Films that contain nickel: mean nearest-neighbour distance, work function, surface energy and density of states near the Fermi level

The mean nearest-neighbour distance, work function, surface energy and density of states near the Fermi level given here for 13 films that contain nickel are computed values. They come from PBE calculations carried out with Quantum ESPRESSO 7.5.

| crystal | crystal structure | film | mean nearest-neighbour distance (Å) | work function (eV) | surface energy (J/m²) | DOS within 0.2 eV of the Fermi level (states/eV per atom) |
|---|---|---|---|---|---|---|
| Hf2NiRu(110) | P4/mmm | 4.5 Å | 2.5670 | 3.872 | 1.664 | 0.648 |
| NiBi2(001) | C2/m | 5.5 Å | 2.6449 | 3.981 | 0.255 | 0.510 |
| CaNi2As2(100) | I4/mmm | 6.2 Å | 2.4535 | 4.018 | 0.955 | 0.575 |
| In3NiAg(11-20) | P3m1 | 7.0 Å | 2.7154 | 4.178 | 0.590 | 0.479 |
| NiPdSiGe(010) | Pmc2_1 | 6.1 Å | 2.3728 | 4.216 | 1.398 | 0.532 |
| TiAlNi2(110) | Heusler | 4.2 Å | 2.4066 | 4.261 | 1.835 | 1.161 |
| Ti2CoNiSi2(100) | Pmn2_1 | 3.7 Å | 2.3279 | 4.534 | 2.268 | 0.869 |
| Ni3N(11-20) | P6_322 | 9.2 Å | 1.8525 | 4.538 | 1.751 | 0.750 |
| Fe3Ni2(100) | C2/m | 11.6 Å | 2.3923 | 4.603 | 2.089 | 1.048 |
| Al2NiPt(100) | Pmn2_1 | 4.1 Å | 2.4878 | 4.702 | 1.640 | 0.526 |
| CoNi2Si6(001) | Immm | 5.7 Å | 2.3203 | 5.044 | 1.445 | 0.506 |
| NiB(001) | Cmcm | 7.5 Å | 1.9344 | 5.128 | 2.518 | 0.371 |
| Ni4ReMo(100) | C2/m | 3.8 Å | 2.5291 | 5.130 | 2.585 | 2.167 |

Of all crystals listed, Ni4ReMo(100) has the largest work function (5.130 eV). Hf2NiRu(110) has the smallest work function (3.872 eV). There is a tendency for work function and surface energy to move in the same direction. Crystals with a larger work function mostly show a higher surface energy. CoNi2Si6(001) and TiAlNi2(110) run against this trend. CoNi2Si6(001) has the larger work function (5.044 eV against 4.261 eV). Yet its surface energy is lower, at 1.445 J/m² against 1.835 J/m². The tendency also fails for In3NiAg(11-20) compared with Hf2NiRu(110). The work function is 4.178 eV for In3NiAg(11-20) and 3.872 eV for Hf2NiRu(110), so In3NiAg(11-20) has the larger work function. The surface energy is 0.590 J/m² for In3NiAg(11-20) and 1.664 J/m² for Hf2NiRu(110), so that of In3NiAg(11-20) is lower.